**Computed bulk modulus, volume per atom and density of states near the Fermi level across crystals of space group P4/mmm that contain tellurium**

Calculated with PBEsol in SIESTA, the bulk modulus, volume per atom and density of states near the Fermi level of 8 crystals of space group P4/mmm that contain tellurium are collected in the table below.

| crystal | bulk modulus (GPa) | volume per atom (Å³) | DOS within 0.2 eV of the Fermi level (states/eV per atom) |
|---|---|---|---|
| InCuTe2 | 64.7 | 24.94 | 0.488 |
| Cd2TeS | 69.0 | 23.75 | 0.226 |
| Li2GaPTe | 41.5 | 19.98 | 0.260 |
| Li2InPTe | 39.5 | 21.61 | 0.262 |
| AgInTe2 | 64.8 | 26.31 | 0.435 |
| GaInTe2 | 52.3 | 27.63 | 0.447 |
| Li2AlPTe | 44.5 | 19.48 | 0.190 |
| TeSe | 68.3 | 26.83 | 0.534 |

- The highest density of states near the Fermi level in the table belongs to TeSe, at 0.534 states/eV per atom, and the lowest to Li2AlPTe, at 0.190 states/eV per atom.
- The volume per atom and the density of states near the Fermi level mostly rise together across the table.
- Compare Cd2TeS with Li2GaPTe: the volume per atom is 23.75 Å³ against 19.98 Å³, while the density of states near the Fermi level is 0.226 states/eV per atom against 0.260 states/eV per atom, so Cd2TeS has the lower density of states near the Fermi level despite the larger volume per atom.
- Averaged over the 3 crystals that contain phosphorus, the density of states near the Fermi level is 0.237 states/eV per atom, against 0.426 states/eV per atom for the rest.